For this table we took 13 crystals of space group P-3m1 that contain sulfur and ran MACE-MPA-0 calculations in MACE to get their elastic constant C11, Young's modulus and elastic constant C12. The mean atomic mass in the table was not a calculated result. It followed directly from the formula. The calculations said nothing about whether all of these crystals can be made. A few of them exist only on paper.

```
crystal     mean atomic mass (u)  C11 (GPa)  Young's modulus (GPa)  C12 (GPa)
BaNa2S2                    49.49      67.68                  55.91         22
AlInCu2S4                  49.64      77.00                  42.10         38
K2BaS2                     55.93      40.70                  31.47         16
Nb4CS2N                    57.72     252.21                 212.92         97
Ba3CaRu2S9                 62.85      81.16                  39.59         49
Ge3Se2S                    67.98     105.96                  84.07         35
Sc3Sb2S                    68.41     109.30                 101.52         34
Sn6SeS5                    79.29      81.41                  54.69         37
Cd3SeS2                    80.05     101.77                  74.67         46
Cd3Se2S                    87.87      95.96                  71.40         43
Y3Sb2S                     90.38     107.08                  93.88         35
La3Sb2S                   115.39      91.90                  77.97         32
Pb3SeS2                   127.45      77.16                  60.94         28
```

As a tendency rather than a strict rule, the crystals with the higher Young's moduli also had the higher elastic constants C11. One exception was BaNa2S2 against Ba3CaRu2S9. BaNa2S2 had the higher Young's modulus (55.91 GPa against 39.59 GPa), yet its elastic constant C11 was lower, 67.68 GPa against 81.16 GPa.

Another case like that was Pb3SeS2 versus Sn6SeS5. The Young's modulus of Pb3SeS2 came out at 60.94 GPa and that of Sn6SeS5 at 54.69 GPa, so Pb3SeS2 was ahead there, but the elastic constant C11 of Pb3SeS2 was lower at 77.16 GPa, compared with 81.41 GPa for Sn6SeS5. Going down the group in the series Sc3Sb2S 109.30 GPa, Y3Sb2S 107.08 GPa, La3Sb2S 91.90 GPa, the elastic constant C11 fell at every step.